# Values of bulk modulus and volume per atom in crystals of space group P4/mmm that contain nitrogen

Here we report calculated bulk modulus and volume per atom for 14 crystals of space group P4/mmm that contain nitrogen. All values come from PBEsol calculations run in VASP.

```
crystal   bulk modulus (GPa)  volume per atom (Å³)
AgHg2N                  41.5                 24.30
Cd3BN3                 117.9                 13.30
HfWCN                  320.4                 10.82
ZrTiN2                 276.7                 10.71
HfNbN2                 311.2                 10.91
BaCa2BiN                49.3                 26.80
TiNbN2                 318.0                  9.95
ZrCrN2                 244.6                 10.54
Mg6SbPN2                89.7                 15.32
HfVCN                  279.8                 10.44
Mn2GaNiN               219.9                 10.54
TiTaCN                 320.8                 10.19
BaNa2BrN                30.3                 24.67
Li2AgN                  53.3                 15.62
```

At the top end of the bulk modulus values sits TiTaCN with 320.8 GPa. At the bottom end is BaNa2BrN with 30.3 GPa. As a rule, though not a strict one, the bulk modulus decreases as the volume per atom increases. HfNbN2 and Mn2GaNiN run against this pattern. HfNbN2 has the larger volume per atom (10.91 Å³ vs. 10.54 Å³), and still its bulk modulus, 311.2 GPa, is higher than the 219.9 GPa found for Mn2GaNiN. HfWCN and HfVCN form a further exception. At 10.82 Å³, HfWCN has a larger volume per atom than HfVCN, which reaches 10.44 Å³. Its bulk modulus, however, is higher than that of HfVCN, with 320.4 GPa against 279.8 GPa. The mean bulk modulus is 307.0 GPa among the 3 entries that contain carbon and 159.3 GPa among those that do not.